# Crystals that contain germanium: band gaps

This table holds calculated values for 14 crystals that contain germanium. It gives their band gaps. mBJ in VASP was used. All structures had been relaxed with r2SCAN first. That is a different method from the one used here. The mean atomic mass comes from the formula, not from the calculations.

```
crystal              mean atomic mass (u)  band gap (eV)
Li8GeSnO8 (Amm2)                     20.8          5.190
YGe3H3O6 (R3m)                       31.2          3.016
GeSe2O6 (P2_1/c)                     36.3          5.709
Mg2Zn2SiGeS8 (C2/m)                  38.3          0.812
Zr3GeO8 (Pmmm)                       39.5          2.805
SrGeO3 (P6_3mc)                      41.6          5.684
MgGe2SnN4 (Cm)                       43.0          1.860
Hf3GeO8 (P-43m)                      61.3          6.150
Cu2HgGeS4 (I-42m)                    66.1          0.608
SiGe2Sn (Cm)                         73.0          0.578
Cs2GePbO4 (C2)                       76.2          3.577
ZnCu2GeTe4 (Ama2)                    96.9          0.000
Ba3GeO (Pm-3m)                      100.1          0.000
GeSn2Te3 (P-3m1)                    115.5          0.305
```

The band gap and the mean atomic mass tend to move in opposite directions. A larger band gap mostly goes with a lower mean atomic mass. One exception is Hf3GeO8. It has a larger band gap than YGe3H3O6 (6.150 eV against 3.016 eV), but a higher mean atomic mass (61.3 u against 31.2 u). Mean band gap of the 8 crystals that contain oxygen: 4.016 eV. Mean band gap of the others: 0.694 eV.